### Computed formation energy, bulk modulus and transverse speed of sound of crystals that contain iridium

The following table presents the formation energy, bulk modulus and transverse speed of sound of 14 crystals that contain iridium, as calculated with r2SCAN using VASP 6.6.1.

| crystal | formation energy (eV/atom) | bulk modulus (GPa) | transverse speed of sound (km/s) |
|---|---|---|---|
| ThIr2 (cubic Laves) | -0.8879 | 218 | 2.11 |
| Al4GaIr5 (P4/mmm) | -0.9379 | 252 | 2.75 |
| Ir3Pb2Se2 (R-3m) | -0.0921 | 94 | 1.84 |
| HfTaIr6 (Fm-3m) | -0.8306 | 329 | 3.10 |
| IrSi2 (fluorite) | -0.5384 | 199 | 1.69 |
| Al2Ir (antifluorite) | -0.8015 | 153 | 2.37 |
| Co2IrSn3 (Cmmm) | -0.0607 | 155 | 2.80 |
| IrSbSe (P2_13) | -0.5593 | 143 | 2.89 |
| Ti2Co3Ir3 (R-3m) | -0.4176 | 275 | 3.31 |
| NiIr3Si8 (Pm-3m) | -0.5117 | 193 | 2.36 |
| SrTiGaIr (F-43m) | -0.1824 | 115 | 0.96 |
| Pd3Ir (Cu3Au type) | 0.1442 | 232 | 2.52 |
| IrRuO4 (I4_1md) | -1.0941 | 291 | 3.37 |
| AlIr (CsCl type) | -1.0643 | 254 | 2.87 |

Crystals with a higher bulk modulus generally have a higher transverse speed of sound as well, although the relation is not strict. A counterexample is provided by ThIr2 and IrSbSe. With a bulk modulus of 218 GPa, ThIr2 exceeds the 143 GPa of IrSbSe in this respect, yet its transverse speed of sound is lower: 2.11 km/s, as opposed to 2.89 km/s for IrSbSe. Another exception concerns IrSi2, whose bulk modulus of 199 GPa is higher than the 153 GPa of Al2Ir, while its transverse speed of sound of 1.69 km/s is nonetheless lower than the 2.37 km/s of Al2Ir.